For 8 crystals that contain indium, the densities of states near the Fermi level given here were obtained from PBEsol calculations carried out with FLEUR MaX-R8.1. The mean atomic mass needs no calculation of the crystal and is obtained from the formula alone.

```
crystal        structure  DOS within 0.2 eV of the Fermi level (states/eV per atom)  mean atomic mass (u)
HfIn                Pnma                                                       0.60                 146.7
InC             P6_3/mmc                                                       0.45                  63.4
In2Au4PdSn          Pmm2                                                       0.31                 155.3
LiInGe      half-Heusler                                                       0.04                  64.8
InAu2Pd           P4/mmm                                                       0.42                 153.8
In2NiAg             P3m1                                                       0.52                  99.1
BaZrIn6           P4/mmm                                                       0.50                 114.7
In2Au       antifluorite                                                       0.34                 142.2
```

Of all the crystals in the table, HfIn shows the highest density of states near the Fermi level (0.60 states/eV per atom) and LiInGe the lowest (0.04 states/eV per atom). Across these entries, the density of states near the Fermi level does not follow the mean atomic mass in any recognizable way.